Here you find 14 point defects in crystals that contain oxygen with their gap between filled and empty levels and maximum atomic spin moment, each calculated with HSE06 in VASP. Before these calculations, another method, r2SCAN, relaxed the structures.

| crystal | crystal structure | defect | gap between filled and empty levels (eV) | max. spin moment of an atom (μB) |
|---|---|---|---|---|
| CuMoO4 | P-1 | F-doped, cell of 24 atoms | 0.000 | 0.7 |
| Ba2LaNbO6 | C2/m | 16.7% Sn | 0.154 | 0.2 |
| GeSnO4 | I-4m2 | Bi-doped, cell of 30 atoms | 0.273 | 0.2 |
| CaO | rock salt | 6.25% Ge | 0.351 | 0.7 |
| CaWO4 | I4_1/a | V-doped, cell of 24 atoms | 0.572 | 0.2 |
| LaGaS2O | Pbcm | As-doped, cell of 40 atoms | 1.139 | 0.3 |
| Bi2SeO2 | I4/mmm | 3.85% Ru | 1.327 | 3.6 |
| LiLa2FeO6 | R-3 | La vacancy, cell of 39 atoms | 1.401 | 2.7 |
| HfTiO4 | P2_1 | Hf vacancy, cell of 23 atoms | 1.768 | 0.7 |
| LiNbO3 | R3c | Y-doped, cell of 40 atoms | 2.080 | 0.7 |
| LaAlO3 | R-3c | 7.14% Ru | 2.152 | 0.8 |
| Ga2O3 | C2/m | 8.33% Ni | 2.279 | 0.9 |
| GeO2 | Pbcn | V-doped, cell of 24 atoms | 2.825 | 1.0 |
| MgO | rock salt | Cr-doped, cell of 54 atoms | 2.889 | 3.7 |

Sort the table by maximum atomic spin moment, and the gap between filled and empty levels mostly increases along with it. F-doped CuMoO4 does not fit this tendency: its maximum atomic spin moment is larger than that of V-doped CaWO4 (0.7 μB against 0.2 μB), yet its gap between filled and empty levels is smaller, 0.000 eV against 0.572 eV. Another exception appears for Bi2SeO2 with 3.85% Ru and LaAlO3 with 7.14% Ru. The maximum atomic spin moment of Bi2SeO2 with 3.85% Ru is larger than that of LaAlO3 with 7.14% Ru, at 3.6 μB versus 0.8 μB, but Bi2SeO2 with 3.85% Ru has a smaller gap between filled and empty levels: 1.327 eV compared with 2.152 eV.